# Calculated density of states near the Fermi level, distance to the site's neighbours and change in volume per atom of point defects in crystals that contain germanium

So far I have finished 12 point defects in crystals that contain germanium. The table shows their density of states near the Fermi level, distance to the site's neighbours and change in volume per atom, all calculated with PBE in the unnamed plane-wave code.

| crystal | crystal structure | defect | DOS within 0.4 eV of the Fermi level (states/eV per atom) | mean distance to neighbours (Å) | change in volume (%) |
|---|---|---|---|---|---|
| TiNbSiGe | Cm | Mn-doped, cell of 32 atoms | 0.52 | 2.824 | -0.724 |
| CoNiRuGe6 | P3m1 | As-doped, cell of 36 atoms | 0.48 | 2.783 | 0.118 |
| Co3NiSiGe | Pm | 16.7% Pd | 0.79 | 2.650 | 4.583 |
| Co2Ni2SiGe | Pm | 12.5% Pt | 0.73 | 2.642 | 2.383 |
| WMoSi3Ge | Amm2 | Cu-doped, cell of 36 atoms | 0.26 | 2.624 | -0.329 |
| SiGe4Sn3 | P3m1 | Mn-doped, cell of 32 atoms | 0.16 | 2.587 | 0.483 |
| NiPtSiGe | Pm | Co-doped, cell of 32 atoms | 0.34 | 2.576 | -1.517 |
| Ge | R-3 | 2.5% Mn, +2.4% biaxial strain in the (0001) plane | 0.23 | 2.566 | -1.182 |
| SiGe | Iba2 | Al-doped, cell of 32 atoms | 0.14 | 2.488 | 0.029 |
| Si2GeSnC2 | P3m1 | Ga-doped, cell of 54 atoms | 0.13 | 2.304 | -0.033 |
| GeC | Imm2 | Ga-doped, cell of 30 atoms | 0.26 | 2.020 | -0.644 |
| Si3GeC2 | I-4m2 | B-doped, cell of 30 atoms | 0.18 | 1.989 | 1.319 |

Co3NiSiGe with 16.7% Pd comes out with the highest density of states near the Fermi level in the table, 0.79 states/eV per atom, while the lowest density of states near the Fermi level, 0.13 states/eV per atom, belongs to Ga-doped Si2GeSnC2. As far as I can see, the density of states near the Fermi level tends to follow the distance to the site's neighbours: where the distance to the site's neighbours is larger, the density of states near the Fermi level is usually higher too.

The trend fails for Mn-doped SiGe4Sn3 and Ga-doped GeC. Mn-doped SiGe4Sn3 leads in distance to the site's neighbours, 2.587 Å to 2.020 Å, and yet its density of states near the Fermi level of 0.16 states/eV per atom is lower than the 0.26 states/eV per atom of Ga-doped GeC. Among the crystals that contain cobalt, 3 in all, the density of states near the Fermi level averages 0.67 states/eV per atom, against 0.25 states/eV per atom for the others. The distance to the site's neighbours of Co3NiSiGe with 16.7% Pd, 2.650 Å, is close to that of Cu-doped WMoSi3Ge, 2.624 Å. The density of states near the Fermi level is not, since I get 0.79 states/eV per atom and 0.26 states/eV per atom.